We calculated the band gap, effective hole mass and effective electron mass for 8 crystals that contain oxygen with TASK in GPAW. The results are given in the table. We took the crystal structures as previously relaxed with r2SCAN. The mean atomic mass needed no calculation of the kind described above, since it followed from the formula alone.

```
crystal       structure  band gap (eV)  hole mass (mₑ)  electron mass (mₑ)  mean atomic mass (u)
ZrSiGe2O8            Pm           2.76           1.612                0.64                  32.7
Ba2ZrTiO6         Fm-3m           3.25           1.353                0.73                  51.0
MgHgO2             R-3m           2.85           1.351                0.56                  64.2
MgCdO2             Pmmn           2.48           1.280                0.32                  42.2
Ba2TiPbO6         Fm-3m           2.19           1.167                0.36                  62.6
MgGeO2             R-3m           1.52           0.638                0.53                  32.2
MgWPb2O6          Fm-3m           3.31           0.532                1.08                  71.9
ZrSO       half-Heusler           1.98           0.530                0.60                  46.4
```

Of all entries, MgWPb2O6 had the largest band gap (3.31 eV) and MgGeO2 the smallest band gap (1.52 eV). As a rule, though not without exceptions, the crystals with the larger effective electron mass were also those with the larger band gap. This did not hold for MgGeO2 and MgCdO2. Although the effective electron mass was larger for MgGeO2 (0.53 mₑ) than for MgCdO2 (0.32 mₑ), the band gap of MgGeO2 (1.52 eV) was smaller than that of MgCdO2 (2.48 eV).